## Point defects in crystals that contain carbon: distance to the site's neighbours, change in volume per atom and density of states near the Fermi level

The table below lists 11 point defects in crystals that contain carbon with their distance to the site's neighbours, change in volume per atom and density of states near the Fermi level, all calculated with PBE in CP2K.

| crystal | crystal structure | defect | mean distance to neighbours (Å) | change in volume (%) | DOS within 0.4 eV of the Fermi level (states/eV per atom) |
|---|---|---|---|---|---|
| TaSiC2 | P3m1 | 25% N, +4.5% biaxial strain in the (0001) plane | 2.02 | -2.0 | 0.427 |
| Hf6TaC7 | C2/m | 7.14% B | 2.34 | 0.8 | 0.174 |
| Hf4Nb2CN5 | P-3m1 | 20% O | 2.30 | 0.4 | 0.295 |
| ZrHfSeC | R3m | 25% P, −2.4% biaxial strain in the (0001) plane | 2.73 | -1.5 | 0.275 |
| Ti2Ta3C5 | C2/m | 16.7% Nb | 2.23 | 0.2 | 0.302 |
| Ti4CN3 | Pmmm | 8.33% Cl | 2.38 | 4.1 | 0.416 |
| Si7C | P-4m2 | P-doped, cell of 32 atoms | 2.40 | 3.2 | 0.107 |
| Ti3InC | Pm-3m | 8.33% Ta | 2.17 | 0.5 | 0.761 |
| TaSi2C3 | P3m1 | Sb-doped, cell of 24 atoms | 2.21 | 1.5 | 0.319 |
| ZrTa2C3 | C2/m | 25% W | 2.25 | -1.3 | 0.317 |
| YHfC4 | Pmmm | 16.7% Ca | 2.83 | 0.5 | 0.211 |

The highest density of states near the Fermi level in the table belongs to Ti3InC with 8.33% Ta (0.761 states/eV per atom), and the lowest to P-doped Si7C (0.107 states/eV per atom). Crystals with a higher density of states near the Fermi level tend to have a smaller distance to the site's neighbours, though not in every case. For Ti4CN3 with 8.33% Cl against Ti2Ta3C5 with 16.7% Nb it works the other way: the higher density of states near the Fermi level belongs to Ti4CN3 with 8.33% Cl (0.416 states/eV per atom against 0.302 states/eV per atom), but the distance to the site's neighbours of Ti4CN3 with 8.33% Cl is larger (2.38 Å against 2.23 Å). On average, the density of states near the Fermi level is 0.493 states/eV per atom for the 3 crystals that contain titanium and 0.266 states/eV per atom for all others.